Maximum shift of a host atom and outward shift of the neighbours for point defects in crystals that contain aluminium

The table lists maximum shift of a host atom and outward shift of the neighbours for 14 point defects in crystals that contain aluminium, calculated with PBEsol in VASP.

```
crystal      crystal structure                                               defect  max. shift of a host atom (Å)  mean outward shift of neighbours (Å)
AlBN2                     P3m1            N vacancy (next to 1 B), cell of 35 atoms                           0.16                                 0.162
AlGa2InP4                 Amm2                  In-on-Al antisite, cell of 32 atoms                           0.14                                 0.130
AlGa2In2As5                R3m    In-on-As antisite (site 2 of 5), cell of 30 atoms                           0.28                                 0.103
Al3NiCuPt               I4/mmm    Pt-on-Ni antisite (site 2 of 2), cell of 24 atoms                           0.13                                 0.078
AlGa2In3N6                P3m1            N vacancy (site 4 of 6), cell of 35 atoms                           0.37                                 0.057
Al3BAs2P2                 P3m1    P-on-Al antisite (next to 4 As), cell of 32 atoms                           0.06                                 0.036
Ti2AlCu                   Cmmm                  Ti-on-Al antisite, cell of 32 atoms                           0.04                                 0.006
AlGaInSb3                 P3m1                  Ga-on-Al antisite, cell of 24 atoms                           0.01                                -0.011
AlPt                     P2_13                         Pt vacancy, cell of 31 atoms                           0.10                                -0.042
GaAlN2                      Cm            N vacancy (site 3 of 6), cell of 35 atoms                           0.12                                -0.044
Al6GaSb2As5                R3m    As-on-Sb antisite (site 2 of 2), cell of 42 atoms                           0.15                                -0.148
Al2Ga2AsP3                 R3m  Al vacancy (next to 3 As and 1 P), cell of 31 atoms                           0.25                                -0.218
InAlSb2                  I-42d                         In vacancy, cell of 31 atoms                           0.36                                -0.346
AlGa4Sb5                   R3m           Sb vacancy (site 4 of 5), cell of 29 atoms                           0.78                                -0.512
```

Here the maximum shift of a host atom says little about the outward shift of the neighbours. Outward shift of the neighbours ranges from -0.512 Å for the Sb vacancy in AlGa4Sb5 to 0.162 Å for the N vacancy in AlBN2. The 4 crystals that contain antimony have a mean outward shift of the neighbours of -0.254 Å, the others one of 0.027 Å.